### Record of density and volume per atom for crystals that contain indium

Runs in SIESTA 5.4.2 with PBE gave the density and volume per atom of the 15 crystals that contain indium listed in the table. Unlike the other columns, the mean atomic mass followed directly from the formula. The densities from PBE were likely slightly too low, since this method usually gives volumes slightly larger than measured.

```json
[
  {"crystal": "AlIn2Bi3 (P3m1)", "mean atomic mass (u)": 147, "density (g/cm³)": 6.4, "volume per atom (Å³)": 38.11},
  {"crystal": "InAgTeS (I2_12_12_1)", "mean atomic mass (u)": 96, "density (g/cm³)": 5.2, "volume per atom (Å³)": 30.33},
  {"crystal": "InCd2Ag4Pd (R-3m)", "mean atomic mass (u)": 110, "density (g/cm³)": 9.6, "volume per atom (Å³)": 18.94},
  {"crystal": "Mg5In (P-62m)", "mean atomic mass (u)": 39, "density (g/cm³)": 2.8, "volume per atom (Å³)": 23.03},
  {"crystal": "In2AsN (P-4m2)", "mean atomic mass (u)": 80, "density (g/cm³)": 5.9, "volume per atom (Å³)": 22.57},
  {"crystal": "In5BN6 (P3m1)", "mean atomic mass (u)": 56, "density (g/cm³)": 6.3, "volume per atom (Å³)": 14.80},
  {"crystal": "In4BAs4P (I4mm)", "mean atomic mass (u)": 80, "density (g/cm³)": 5.8, "volume per atom (Å³)": 22.79},
  {"crystal": "ScGaInN3 (I4mm)", "mean atomic mass (u)": 45, "density (g/cm³)": 6.4, "volume per atom (Å³)": 11.77},
  {"crystal": "In3Ni2Au (Cccm)", "mean atomic mass (u)": 110, "density (g/cm³)": 9.2, "volume per atom (Å³)": 19.74},
  {"crystal": "In5Sb4As (Imm2)", "mean atomic mass (u)": 114, "density (g/cm³)": 5.3, "volume per atom (Å³)": 35.51},
  {"crystal": "ZrInN2 (P4/mmm)", "mean atomic mass (u)": 59, "density (g/cm³)": 7.5, "volume per atom (Å³)": 13.04},
  {"crystal": "ScGa2InO6 (P3m1)", "mean atomic mass (u)": 40, "density (g/cm³)": 5.4, "volume per atom (Å³)": 12.05},
  {"crystal": "ScAlInN3 (Imm2)", "mean atomic mass (u)": 38, "density (g/cm³)": 5.6, "volume per atom (Å³)": 11.21},
  {"crystal": "InTe (CsCl type)", "mean atomic mass (u)": 121, "density (g/cm³)": 6.7, "volume per atom (Å³)": 30.23},
  {"crystal": "In3Ag5O4 (Cmmm)", "mean atomic mass (u)": 79, "density (g/cm³)": 7.4, "volume per atom (Å³)": 17.83}
]
```

The volume per atom ranged from 11.21 Å³ for ScAlInN3 up to 38.11 Å³ for AlIn2Bi3. In most cases, a crystal with a larger volume per atom also showed a higher mean atomic mass. Mg5In and In3Ag5O4 were one exception. Although Mg5In had the larger volume per atom (23.03 Å³, against 17.83 Å³ for In3Ag5O4), its mean atomic mass of 39 u was lower than the 79 u of In3Ag5O4. In4BAs4P and InCd2Ag4Pd also went against the trend. In4BAs4P had the larger volume per atom of the two (22.79 Å³ against 18.94 Å³), but its mean atomic mass was lower, at 80 u against 110 u for InCd2Ag4Pd.